This report covers 11 films with (110) faces. Their density of states near the Fermi level and net spin moment per atom were obtained from PBEsol calculations carried out with VASP 6.6.1.

\begin{tabular}{lrrrr}
\hline
crystal & crystal structure & film & DOS within 0.2 eV of the Fermi level (states/eV per atom) & net moment per atom (μB) \\
\hline
CoNiCu2(110) & Pmmm & 4.1 Å & 1.2 & 0.588 \\
V2FeRu(110) & P4/mmm & 8.3 Å & 1.1 & 0.114 \\
FeCo4(110) & I4/mmm & 5.2 Å & 1.3 & 1.934 \\
TiTaCoRu(110) & P4mm & 8.6 Å & 0.8 & 0.136 \\
FeCoPd(110) & I4mm & 5.8 Å & 1.1 & 1.681 \\
CoNi3B2(110) & Fmm2 & 3.6 Å & 0.9 & 0.242 \\
Ti3Mn3Rh3Ge2Pb(110) & – & 13 Å, Pb at the surface & 0.6 & 0.200 \\
Co3Ni2Si10(110) & – & 10 Å, Ni at the surface & 0.5 & 0.037 \\
GdN(110) & rock salt & 8.7 Å & 0.2 & 3.499 \\
Fe3Sn(110) & Fm-3m & 6.3 Å & 1.0 & 1.835 \\
MnCo2Sb(110) & Heusler & 4.2 Å & 1.1 & 1.223 \\
\hline
\end{tabular}

The density of states near the Fermi level does not follow the net spin moment per atom in any clear way across these crystals. The highest density of states near the Fermi level belongs to FeCo4(110) (1.3 states/eV per atom), the lowest density of states near the Fermi level to GdN(110) (0.2 states/eV per atom). Of the crystals in the table, 4 contain iron. Their mean density of states near the Fermi level is 1.1 states/eV per atom, while the others have a mean of 0.8 states/eV per atom.